The table lists the ionisation energy, electron affinity and band gap of 6 films with (100) faces, as calculated with HSE06 in the unnamed plane-wave code. The geometries used here come from a relaxation carried out beforehand with PBEsol.

| crystal | crystal structure | film | ionisation energy (eV) | electron affinity (eV) | band gap (eV) |
|---|---|---|---|---|---|
| MgTaNbO6(100) | P-42_1m | 9.5 Å | 9.148 | 4.760 | 4.4 |
| SiO2(100) | P4_12_12 | 10.1 Å | 8.159 | 4.203 | 4.0 |
| Sr2SO3(100) | – | 10 Å, S at the surface | 5.953 | 2.704 | 3.2 |
| Sr2SeO3(100) | – | 10 Å, Se at the surface | 5.729 | 3.074 | 2.7 |
| MgTe3(100) | P-42_1m | 3.9 Å | 5.363 | 3.739 | 1.6 |
| Ca4As2O(100) | I4/mmm | 4.5 Å | 3.408 | 1.946 | 1.5 |

Among these crystals, the electron affinity of MgTaNbO6(100) is the largest, at 4.760 eV. That of Ca4As2O(100) is the smallest, at 1.946 eV. In most cases, the crystals with a higher ionisation energy are also those with a larger electron affinity. The tendency does not hold for every pair. For Sr2SO3(100), the ionisation energy is higher than for MgTe3(100) (5.953 eV and 5.363 eV), but the electron affinity is smaller (2.704 eV and 3.739 eV).